## Electron mean free paths at 300 K for a set of crystals of three elements

The following table gathers calculated electron mean free paths at 300 K for 15 crystals of three elements. The calculations were performed in the unnamed plane-wave code at the PBEsol level. It should be borne in mind that the mean atomic mass follows from the formula rather than from the calculations.

```
crystal   structure  electron mean free path at 300 K (nm)  mean atomic mass (u)
ScTi2N     P6_3/mmc                                   2.25                    39
Ti2AlCu      P4/mmm                                   4.98                    47
Sc3InB        Pm-3m                                   2.20                    52
ZrNb3N4       P-6m2                                  12.91                    53
VMoN         I4_1md                                   5.06                    54
Al3NiRu2       Cmmm                                  29.65                    57
TiTaC2     I4_1/amd                                   7.06                    63
TiAlAg2        P4mm                                   7.64                    73
Sc2TeSe        R-3m                                   4.23                    74
TiTaN        P4/nmm                                   5.18                    81
TiWC          I-4m2                                   3.66                    81
InCu4Sn       F-43m                                  15.96                    81
TiWN         Pmn2_1                                   5.26                    82
NiPtGe2      Pmc2_1                                   9.99                   100
La2InSi        Amm2                                   2.38                   105
```

The electron mean free path at 300 K is longest for Al3NiRu2, with 29.65 nm, and shortest for Sc3InB, with 2.20 nm. One looks in vain here for a systematic link between the electron mean free path at 300 K and the mean atomic mass. A mean electron mean free path at 300 K of 14.09 nm is found for the 3 crystals that contain aluminium, and one of 6.34 nm for the remaining crystals.